### Point defects in crystals that contain magnesium: outward shift of the neighbours, defect formation energy, gap between filled and empty levels and maximum shift of a host atom

Table lists 9 point defects in crystals that contain magnesium with outward shift of the neighbours, defect formation energy, gap between filled and empty levels and maximum shift of a host atom, calculated with PBEsol in the unnamed code.

| crystal | crystal structure | defect | mean outward shift of neighbours (Å) | defect formation energy (eV) | gap between filled and empty levels (eV) | max. shift of a host atom (Å) |
|---|---|---|---|---|---|---|
| MgZnCdTe3 | P3m1 | Te vacancy (next to 4 Mg), cell of 47 atoms | −0.37 | 3.3 | 1.011 | 0.565 |
| MgZnCd2TeS3 | Pm | S vacancy (next to 1 Cd, 2 Mg and 1 Zn), cell of 31 atoms | −0.31 | 3.3 | 1.551 | 0.657 |
| Mg2TeS | P3m1 | Te vacancy, cell of 35 atoms | −0.17 | 2.5 | 1.352 | 0.879 |
| Na4Mg4Sb3P | Cm | Na vacancy (site 4 of 4), cell of 47 atoms | −0.11 | 1.6 | 0.000 | 0.347 |
| MgZnO2 | R-3m | Mg-on-Zn antisite, −1.5% biaxial strain in the (0001) plane, cell of 28 atoms | −0.02 | −2.9 | 2.834 | 0.022 |
| Mg2Zn3CdO6 | P3m1 | O vacancy (site 2 of 6), cell of 47 atoms | −0.02 | 4.0 | 0.766 | 0.201 |
| MgCoGeO4 | Imma | O vacancy (next to 1 Co, 1 Ge and 2 Mg), cell of 27 atoms | −0.02 | 4.7 | 0.221 | 0.184 |
| MgAg2GeTe4 | I-42m | Ge-on-Mg antisite, cell of 32 atoms | −0.01 | 2.0 | 0.000 | 0.022 |
| MgZnSiO4 | Imma | Si-on-Mg antisite, cell of 28 atoms | 0.01 | 4.6 | 0.952 | 0.374 |

Defect formation energy and maximum shift of a host atom show no consistent trend here. The O vacancy in MgCoGeO4 has the highest defect formation energy in the table, 4.7 eV. The Mg-on-Zn antisite in MgZnO2 has the lowest, −2.9 eV.

The defects considered carry no charge, and their energies assume atoms exchanged with the pure elements.